# Calculated maximum atomic spin moment and gap between filled and empty levels for point defects in crystals that contain nitrogen

The table gives calculated maximum atomic spin moment and gap between filled and empty levels for 7 point defects in crystals that contain nitrogen. The calculations were done in VASP at the HSE06 level. Before these calculations, the crystal structures had been relaxed with r2SCAN.

<table>
<tr><th>crystal</th><th>crystal structure</th><th>defect</th><th>max. spin moment of an atom (μB)</th><th>gap between filled and empty levels (eV)</th></tr>
<tr><td>ZnN6</td><td>C2</td><td>Cl interstitial, cell of 29 atoms</td><td>0.3</td><td>0.9</td></tr>
<tr><td>AlN</td><td>wurtzite</td><td>Ge-doped, cell of 48 atoms</td><td>0.3</td><td>0.7</td></tr>
<tr><td>SiGe5N8</td><td>I-4</td><td>6.25% O</td><td>0.4</td><td>1.0</td></tr>
<tr><td>GaN</td><td>wurtzite</td><td>Te-doped, cell of 36 atoms</td><td>0.4</td><td>0.0</td></tr>
<tr><td>Si3N4</td><td>P6_3/m</td><td>Cd-doped, cell of 42 atoms</td><td>0.5</td><td>0.7</td></tr>
<tr><td>CuCSN</td><td>R3m</td><td>25% Co</td><td>1.8</td><td>2.9</td></tr>
<tr><td>Li2MnN2</td><td>P-3m1</td><td>4.17% C</td><td>3.2</td><td>0.5</td></tr>
</table>

The gap between filled and empty levels and the maximum atomic spin moment do not seem to be connected in any clear way here. Of all the crystals in the table, CuCSN with 25% Co has the largest gap between filled and empty levels (2.9 eV) and Te-doped GaN the smallest (0.0 eV).